This table gives the surface energy and mean nearest-neighbour distance of 13 films with (010) faces that contain arsenic. Every value was computed with SevenNet-0 using SevenNet.

```
crystal           crystal structure    film  surface energy (J/m²)  mean nearest-neighbour distance (Å)
CoRhAs(010)                    Pnma   3.8 Å                    1.5                                 2.42
Ru2AsP(010)                  Pmn2_1  11.2 Å                    1.1                                 2.34
NbAs2(010)                     C2/m   3.4 Å                    0.9                                 2.51
AlGa2AsP2(010)                   Cm   5.9 Å                    0.7                                 2.36
Ga3SbAs2(010)                  Imm2  18.5 Å                    0.6                                 2.51
AlGa2As3(010)                  Imm2  12.1 Å                    0.5                                 2.47
AlGa5As6(010)                    Cm   6.1 Å                    0.5                                 2.45
Ga2InAs3(010)                  Imm2   6.2 Å                    0.5                                 2.50
AlGa2SbAs2(010)                Imm2  10.3 Å                    0.5                                 2.49
AlIn2SbAs2(010)                Imm2   6.5 Å                    0.4                                 2.61
In6Sb2AsP3(010)                  Cm   6.5 Å                    0.3                                 2.63
Al2Ga3Sb4As(010)                 Cm   4.3 Å                    0.3                                 2.57
Al2InBi2As(010)                  Cm   6.7 Å                    0.3                                 2.59
```

In general, a larger mean nearest-neighbour distance goes with a lower surface energy in this table. For NbAs2(010) (mean nearest-neighbour distance 2.51 Å, surface energy 0.9 J/m²) and AlGa5As6(010) (mean nearest-neighbour distance 2.45 Å, surface energy 0.5 J/m²), the tendency fails: the larger mean nearest-neighbour distance belongs to NbAs2(010), yet its surface energy is higher. Values of mean nearest-neighbour distance range from 2.34 Å for Ru2AsP(010) up to 2.63 Å for In6Sb2AsP3(010).